# Calculated densities of states at the Fermi level of crystals that contain tellurium

Ran 6 crystals that contain tellurium in FLEUR MaX-R8.1 with LDA (VWN). The table lists the resulting densities of states at the Fermi level. Note on geometry. Relaxed earlier with PBE+D3(BJ), a different method. Mean atomic mass is not a calculated result. It follows from the formula.

| crystal | structure | DOS at the Fermi level (states/eV per atom) | mean atomic mass (u) |
|---|---|---|---|
| Ti2TeSe2S | P3m1 | 0.56 | 68.9 |
| PtMoTeSe3 | P3m1 | 0.45 | 109.3 |
| PtSnTe4 | C2/m | 0.43 | 137.4 |
| Ti2Te3Se | P3m1 | 0.43 | 92.9 |
| PtTeSe | P3m1 | 0.36 | 133.9 |
| ScSbTe2S | R3m | 0.01 | 90.8 |

Largest value of density of states at the Fermi level is for Ti2TeSe2S (0.56 states/eV per atom). Smallest is for ScSbTe2S (0.01 states/eV per atom). No clear link between density of states at the Fermi level and mean atomic mass in this table.